Calculated density and mean nearest-neighbour distance for crystals of three elements

Recorded below are the density and mean nearest-neighbour distance of 11 crystals of three elements. Every value was calculated with LDA using CP2K.

| crystal | structure | density (g/cm³) | mean nearest-neighbour distance (Å) |
|---|---|---|---|
| Mg6GaSn | P4/mmm | 3.31 | 3.0536 |
| MgZnSe2 | P4/mmm | 5.40 | 2.6701 |
| LaSF | P4/nmm | 5.79 | 2.6548 |
| Hg5Se4S | R3m | 8.17 | 2.6002 |
| Ga2Te2Se | C2/m | 6.10 | 2.5737 |
| Ti4Co7Ge6 | Im-3m | 8.24 | 2.4091 |
| Na3PS4 | I-43m | 2.40 | 2.3281 |
| Sb6Se5C5 | Cm | 5.87 | 2.1502 |
| Al3InN4 | P3m1 | 4.59 | 1.8968 |
| Ge3SnO8 | Immm | 6.60 | 1.8820 |
| B2AsN | Pm | 4.66 | 1.6688 |

The mean nearest-neighbour distance ranges from 1.6688 Å for B2AsN to 3.0536 Å for Mg6GaSn. The mean nearest-neighbour distance and the density show no evident connection here.